The following entries cover 11 sheets that contain bismuth. Their effective electron mass and effective hole mass are calculated values, obtained with r2SCAN in GPAW.

```
crystal       electron mass (mₑ)  hole mass (mₑ)
InBi2SbS6                  0.224           1.012
InBi2SbSe6                 0.189           0.900
ScBi2SbTe6                 0.251           0.892
BaBi2Te4                   0.135           0.588
ScGeBiS4                   0.485           0.549
BiSbTe2Se                  0.115           0.534
Bi2Sb2Te4SeS               0.119           0.474
ScGeBiSe4                  0.381           0.437
GeSnBi4Te8                 0.108           0.431
BiSbTe3                    0.113           0.426
ScGeBiTe4                  0.509           0.424
```

At one end of the range stands ScGeBiTe4, with an effective electron mass of 0.509 mₑ. At the other stands GeSnBi4Te8, with 0.108 mₑ. Across the table, the effective hole mass does not follow the effective electron mass in any evident way. Averaged over the 4 crystals that contain scandium, the effective electron mass is 0.406 mₑ. The remaining crystals average 0.143 mₑ.